The values of elastic constant C12, elastic constant C33 and mean nearest-neighbour distance in this table are calculated, not measured. They come from EAM runs in LAMMPS for 9 crystals that contain copper.

```
crystal	structure	C12 (GPa)	C33 (GPa)	mean nearest-neighbour distance (Å)
Co3Cu	R-3m	116.5	283.19	2.50
AlCo2Cu	P3m1	74.6	188.86	2.52
Co3NiCu4	P4/mmm	60.9	185.76	2.52
Fe4CoNi2Cu	P4/mmm	42.2	158.19	2.52
Co2CuAg	P3m1	119.6	233.06	2.53
Ti2CoCu	P4/nmm	112.8	134.18	2.58
Ti4NiCu5	P4/mmm	114.2	124.98	2.62
Al2Cu3Ag	P3m1	88.2	161.87	2.66
Cu2Ag3	P4/nmm	79.7	128.90	2.71
```

The mean nearest-neighbour distance is largest for Cu2Ag3, with 2.71 Å. It is smallest for Co3Cu, with 2.50 Å. In this table, the elastic constant C33 tends to be lower where the mean nearest-neighbour distance is larger.

Compare Co2CuAg with Co3NiCu4. The mean nearest-neighbour distance of Co2CuAg is larger, at 2.53 Å versus 2.52 Å. Its elastic constant C33, at 233.06 GPa versus 185.76 GPa, is higher all the same. Likewise, Al2Cu3Ag has a larger mean nearest-neighbour distance than Ti2CoCu, at 2.66 Å compared with 2.58 Å. Its elastic constant C33 of 161.87 GPa is nevertheless higher than the 134.18 GPa of Ti2CoCu.